Crystals that contain cobalt: Young's modulus, elastic constant C11, minimum optical phonon frequency and elastic constant C13

Below are 10 crystals that contain cobalt with their Young's modulus, elastic constant C11, minimum optical phonon frequency and elastic constant C13. All values come from EAM calculations run in LAMMPS 22 Jul 2025.

```
crystal     structure  Young's modulus (GPa)  C11 (GPa)  min. optical phonon at Γ (cm⁻¹)  C13 (GPa)
Co2Ni5Pt       P4/mmm                    190        246                              113      162.6
Co3Ni3Cu2       P-4m2                    189        220                              145      141.4
FeCo6Pt7       P4/mmm                    179        342                               31      209.0
FeCo3Ni3Pt      P-4m2                    163        227                              115      163.0
CoNi2Pt          R-3m                    161        283                               66      124.2
CoNiPt           I4mm                    154        291                              127      175.2
Co5Ni4Ag         P3m1                    152        243                               34       93.9
CoNiPd           I4mm                    150        257                              137      145.9
Fe2Co3Au3       P-4m2                    123        193                               76      147.7
Zr4CoAu          I422                     37        125                               63      100.7
```

No clear trend connects the Young's modulus with the minimum optical phonon frequency here.